## Results for crystals of space group Amm2: density, minimum optical phonon frequency and volume per atom

This report covers 10 crystals of space group Amm2. For each of them I calculated the density, minimum optical phonon frequency and volume per atom with GFN1-xTB in tblite, and the table gives the values.

```
crystal     density (g/cm³)  min. optical phonon at Γ (cm⁻¹)  volume per atom (Å³)
AlB5P6                2.099                           −290.6                17.595
InB5P6                2.796                           −359.9                17.552
Al2Ga2SbP3            3.702                             31.0                22.883
AlB5As6               4.046                           −252.2                18.144
In4SbP3               4.957                            −31.7                28.218
Ge15C                 5.031                           −117.7                22.720
ZrTi7N4               5.375                           −125.4                12.416
Si3PbC4               5.631                            118.9                12.514
In3TlAs3P             5.900                             22.3                28.305
CoRu7                11.740                             99.3                13.551
```

CoRu7 comes out with the highest density in the table, 11.740 g/cm³, while the lowest density, 2.099 g/cm³, belongs to AlB5P6. On the whole, a higher minimum optical phonon frequency is mostly found in the crystals whose density is higher. The trend fails for ZrTi7N4 and Al2Ga2SbP3. ZrTi7N4 leads in density, 5.375 g/cm³ to 3.702 g/cm³, and yet its minimum optical phonon frequency of −125.4 cm⁻¹ is lower than the 31.0 cm⁻¹ of Al2Ga2SbP3. I split the table: the mean density is 2.980 g/cm³ for the 3 crystals that contain boron and 6.048 g/cm³ for the remaining ones.

A note on the phonon table: I give imaginary frequencies as negative values. Wherever one appears, the structure is not stable in the form shown.